## Computed minimum direct gap, mean nearest-neighbour distance, density and effective electron mass of selected crystals that contain carbon

This table holds calculated minimum direct gap, mean nearest-neighbour distance, density and effective electron mass for 8 crystals that contain carbon. The calculations were done in the unnamed code at the r2SCAN+D4 level.

| crystal | structure | minimum direct gap (eV) | mean nearest-neighbour distance (Å) | density (g/cm³) | electron mass (mₑ) |
|---|---|---|---|---|---|
| H4CSN2 | P2_1/c | 4.78 | 1.142 | 1.4 | 1.08 |
| H3C4O | P2_1/c | 2.98 | 1.149 | 1.4 | 2.90 |
| H4CSN2 | Pnma | 3.75 | 1.141 | 1.5 | 1.46 |
| LiH3CO3 | Pna2_1 | 5.91 | 1.197 | 1.6 | 2.98 |
| H8SeC13 | P2/c | 2.57 | 1.190 | 1.7 | 2.38 |
| TeH8C13 | P2/c | 2.43 | 1.200 | 1.9 | 6.62 |
| H3SeC4 | P2_1/c | 2.59 | 1.216 | 2.2 | 2.33 |
| HC5SIO | P2_1/c | 1.18 | 1.393 | 2.7 | 2.75 |

No crystal in the table exceeds the minimum direct gap of LiH3CO3, which is 5.91 eV, and none falls below that of HC5SIO, which is 1.18 eV. There is a tendency for the minimum direct gap to be smaller when the density is higher. One exception is LiH3CO3. Its density is higher than that of H3C4O (1.6 g/cm³ against 1.4 g/cm³), and still its minimum direct gap, at 5.91 eV, is larger than that of H3C4O, at 2.98 eV.